## Crystals of space group C2/m: band gaps

The entries in the table are the band gaps of 13 crystals of space group C2/m, computed with SCAN in VASP. The crystal structures used here had been relaxed beforehand with LDA. The mean atomic mass is simply obtained from the formula, whereas the other values come from the calculations.

\begin{tabular}{lrr}
\hline
crystal & band gap (eV) & mean atomic mass (u) \\
\hline
ZnCo2Au & 0.00 & 95.1 \\
La2AlGaS6 & 1.06 & 56.7 \\
BaCO3 & 4.82 & 39.5 \\
Pb4Te2SeS & 0.61 & 149.4 \\
La2AlGaSe6 & 0.60 & 84.8 \\
HfSn3O8 & 2.75 & 55.2 \\
Hf4ZnPt & 0.00 & 162.4 \\
Hf2W2N5 & 0.00 & 88.3 \\
V2MnCrO8 & 0.21 & 28.1 \\
HfGe3O8 & 2.81 & 43.7 \\
AlGaO3 & 4.05 & 28.9 \\
La2AlGaO6 & 4.49 & 47.1 \\
Zr4ZnPt & 0.00 & 104.2 \\
\hline
\end{tabular}

There is a general tendency in the table for the mean atomic mass to be lower when the band gap is larger. HfSn3O8 and V2MnCrO8 show that the rule can fail. The band gap is larger for HfSn3O8 (2.75 eV) than for V2MnCrO8 (0.21 eV), whereas the mean atomic mass is higher for HfSn3O8 (55.2 u) than for V2MnCrO8 (28.1 u). Averaged over the 6 crystals that contain oxygen, the band gap is 3.19 eV. For the remaining crystals the mean is 0.32 eV.